### Point defects in crystals that contain germanium: change in volume per atom, distance to the site's neighbours and density of states near the Fermi level

Each row is one of 10 point defects in crystals that contain germanium. The columns give the change in volume per atom, distance to the site's neighbours and density of states near the Fermi level. These were calculated in VASP with r2SCAN.

| crystal | crystal structure | defect | change in volume (%) | mean distance to neighbours (Å) | DOS within 0.4 eV of the Fermi level (states/eV per atom) |
|---|---|---|---|---|---|
| Mo3Ge | Pm-3n | Sn-doped, cell of 32 atoms | 1.289 | 2.827 | 0.49 |
| Ti2Si3Ge | C222 | 5.56% Ga | 0.649 | 2.715 | 0.37 |
| Ni4Si3Ge | R3 | 25% Fe | −2.402 | 2.569 | 0.35 |
| SiGeSn2 | P3m1 | 25% Bi | 4.316 | 2.963 | 0.34 |
| Pt8Si3Ge | C2/m | 16.7% Ga | 0.393 | 2.526 | 0.28 |
| Ge3Sn | P-4m2 | 8.33% Al | 0.274 | 2.479 | 0.20 |
| Si5GeSn2 | R3m | Bi-doped, cell of 32 atoms | 2.541 | 2.715 | 0.13 |
| GeSn3C2 | P6_3mc | 16.7% Ga | −4.828 | 2.161 | 0.12 |
| Si2GeC | P3m1 | Ga-doped, cell of 36 atoms | 0.442 | 2.217 | 0.12 |
| Ge | diamond | Si-doped, cell of 32 atoms | −0.485 | 2.412 | 0.02 |

The density of states near the Fermi level and the distance to the site's neighbours tend to rise together. A higher density of states near the Fermi level mostly goes with a larger distance to the site's neighbours. Ti2Si3Ge with 5.56% Ga is an exception. Its density of states near the Fermi level is higher than that of SiGeSn2 with 25% Bi (0.37 states/eV per atom against 0.34 states/eV per atom). But its distance to the site's neighbours is smaller: 2.715 Å against 2.963 Å. The largest value of the density of states near the Fermi level is 0.49 states/eV per atom, for Sn-doped Mo3Ge. The smallest is 0.02 states/eV per atom, for Si-doped Ge.